## Table: change in volume per atom and distance to the site's neighbours of point defects in crystals that contain phosphorus

The table lists change in volume per atom and distance to the site's neighbours for 16 point defects in crystals that contain phosphorus. All values were calculated with PET-OMat-S+D3(BJ) in UPET.

```
crystal      crystal structure                                                              defect  change in volume (%)  mean distance to neighbours (Å)
GaBPN                    P-6m2                                                             11.1% O                 -3.19                           1.9083
AlBP2                      R3m                                          Hg-doped, cell of 28 atoms                  4.71                           2.5138
AlGaIn2P4                 P3m1                                          Si-doped, cell of 32 atoms                 -0.63                           2.3246
Ga6As5P                   P3m1                                          Zn-doped, cell of 36 atoms                 -0.22                           2.4184
Li3PO4                  Pmn2_1                                                            16.7% Mn                  8.67                           2.1921
Ga2In4Sb3P3               P3m1                                                            16.7% Ti                  0.03                           2.5040
AlInP2                     R3m                    25% Ge, −2.4% biaxial strain in the (0001) plane                  3.83                           2.6068
Al2PN                     P3m1  Cd-doped, −2% biaxial strain in the (0001) plane, cell of 36 atoms                  1.59                           2.1906
In6SbAs2P3                P3m1                                          Te-doped, cell of 36 atoms                  1.73                           2.8858
GaInSbP                   P3m1                                           N-doped, cell of 32 atoms                 -3.13                           2.2147
InBP2                    P-4m2                                          Ge-doped, cell of 32 atoms                  3.70                           2.4422
Ga6AsP5                   P3m1                                                               5% Ge                  0.74                           2.3880
In5As4P                     Cm                                                            6.67% Zn                 -1.89                           2.4427
GaIn4AsP4                  R3m                                          Ge-doped, cell of 30 atoms                  0.88                           2.5817
AlPS4                    P-42c                                          Sn-doped, cell of 24 atoms                  1.17                           2.5376
Li2TaPO6                    R3                                           W-doped, cell of 40 atoms                  4.48                           1.9459
```

Knowing the change in volume per atom of a crystal here does not help to guess its distance to the site's neighbours. The largest change in volume per atom in the table belongs to Li3PO4 with 16.7% Mn. The smallest belongs to GaBPN with 11.1% O. Split the table in two. The 7 crystals that contain gallium have a mean change in volume per atom of -0.79 %. The rest have a mean of 3.11 %.